# Outward shift of the neighbours, defect formation energy and density of states near the Fermi level for a set of point defects in crystals that contain antimony

Listed below are 17 point defects in crystals that contain antimony. For each, the outward shift of the neighbours, defect formation energy and density of states near the Fermi level were obtained by calculation with PBE in the unnamed plane-wave code.

| crystal | crystal structure | defect | mean outward shift of neighbours (Å) | defect formation energy (eV) | DOS within 0.4 eV of the Fermi level (states/eV per atom) |
|---|---|---|---|---|---|
| Al3In3Sb2AsP3 | Pmm2 | In-on-Al antisite (next to 3 P and 1 Sb), cell of 48 atoms | 0.2 | 0.471 | 0.041 |
| Ag6SnSb | Pmm2 | Sb-on-Ag antisite (site 3 of 4), cell of 32 atoms | 0.1 | 0.926 | 0.285 |
| BaSrPt2Sb6 | Amm2 | Pt vacancy (site 2 of 2), cell of 29 atoms | 0.1 | 0.885 | 0.438 |
| FeSb3 | Im-3 | Fe vacancy, cell of 31 atoms | 0.1 | 1.143 | 0.719 |
| Ga2SbP | R3m | Ga-on-P antisite, cell of 28 atoms | 0.0 | 1.263 | 0.215 |
| La5Sb3 | P6_3/mcm | La vacancy (8-fold site), cell of 31 atoms | 0.0 | -0.276 | 1.062 |
| NiSb | NiAs type | Ni vacancy, cell of 47 atoms | 0.0 | 0.096 | 0.604 |
| GaIn6Sb7 | R3m | In-on-Sb antisite (site 5 of 7), cell of 42 atoms | 0.0 | 1.274 | 0.158 |
| BaPd2BiSb | Pmm2 | Bi vacancy (4-fold site), cell of 29 atoms | 0.0 | 1.119 | 0.542 |
| Ag3Sb | Pmmn | Sb vacancy, cell of 31 atoms | -0.1 | 0.845 | 0.277 |
| YMgBiSb | P4/nmm | Sb vacancy, cell of 31 atoms | -0.1 | 2.164 | 0.508 |
| GaIn2SbAs2 | P-3m1 | As vacancy, −0.8% biaxial strain in the (0001) plane, cell of 23 atoms | -0.1 | 0.184 | 0.422 |
| Sb | R-3m | Sb vacancy, cell of 31 atoms | -0.1 | 1.415 | 0.330 |
| AlIn5Sb4N2 | Pm | N vacancy (site 1 of 2), cell of 23 atoms | -0.1 | -0.340 | 0.284 |
| Hf6NiSb2 | P-62m | Hf vacancy (14-fold site), cell of 26 atoms | -0.2 | 2.775 | 0.736 |
| GaInSbP | R3m | P-on-Sb antisite, cell of 28 atoms | -0.2 | -0.614 | 0.137 |
| AlBSb2 | R3m | Al vacancy, cell of 27 atoms | -0.3 | 0.656 | 0.203 |

Within this table, the defect formation energy and the density of states near the Fermi level show no clear relation. Of all crystals listed, the Hf vacancy in Hf6NiSb2 has the highest defect formation energy (2.775 eV) and the P-on-Sb antisite in GaInSbP the lowest (-0.614 eV). A mean defect formation energy of 0.195 eV is found for the 5 crystals that contain indium, and one of 1.084 eV for the rest. The defect energies are for neutral defects, with atoms exchanged with the pure elements.